**Calculated volume per atom, density and maximum atomic spin moment of crystals that contain palladium**

Below are 15 crystals that contain palladium with their volume per atom, density and maximum atomic spin moment. The values come from calculations with PBE, run in VASP. The mean atomic mass comes from the formula, not from the calculations.

```
crystal	structure	volume per atom (Å³)	mean atomic mass (u)	density (g/cm³)	max. spin moment of an atom (μB)
Fe2PdPt5	Fmmm	14.843	149.2	16.69	3.116
MnFeNi2PdPt3	Amm2	13.838	115.0	13.80	3.698
Co8Pd3Ir3	P3m1	12.927	97.7	12.55	1.918
FeNi3Pd3Pt	P-4m2	13.455	93.3	11.51	3.149
Fe2PdPtB2	Fmm2	10.902	72.5	11.04	2.388
NiPd3	Cu3Au type	14.335	94.5	10.95	0.818
EuPdPtAs2	P4/nmm	19.913	120.7	10.06	6.496
CoNi2Pd	P-6m2	12.207	70.7	9.62	1.814
Pd3Ru3Si2Ge	P-6	14.517	83.5	9.55	0.266
Ni4Pd	Immm	11.877	68.2	9.54	0.697
Zn2FePd	P4/mmm	13.681	73.3	8.89	2.376
MnFe3Co2Pd2	P4mm	12.920	69.1	8.89	3.513
MnNiPdGe	F-43m	13.753	73.2	8.83	3.664
LaGdPd2Sb4	P4mm	25.014	124.5	8.27	6.762
Ti6PdPt	P4/mmm	16.177	73.6	7.55	0.725
```

The volume per atom ranges from 10.902 Å³ for Fe2PdPtB2 to 25.014 Å³ for LaGdPd2Sb4. The volume per atom and the mean atomic mass tend to rise together. A larger volume per atom mostly goes with a higher mean atomic mass. Ti6PdPt is an exception. Its volume per atom is larger than that of MnFeNi2PdPt3 (16.177 Å³ against 13.838 Å³). But its mean atomic mass is lower: 73.6 u against 115.0 u. Compare also Pd3Ru3Si2Ge with Co8Pd3Ir3. Pd3Ru3Si2Ge has the larger volume per atom of the two (14.517 Å³ and 12.927 Å³). Even so, the mean atomic mass of Pd3Ru3Si2Ge is lower: 83.5 u, against 97.7 u for Co8Pd3Ir3. The volume per atom of MnFeNi2PdPt3 is 13.838 Å³, that of Zn2FePd is 13.681 Å³. These are almost equal. The mean atomic mass, however, is 115.0 u for MnFeNi2PdPt3 and 73.3 u for Zn2FePd.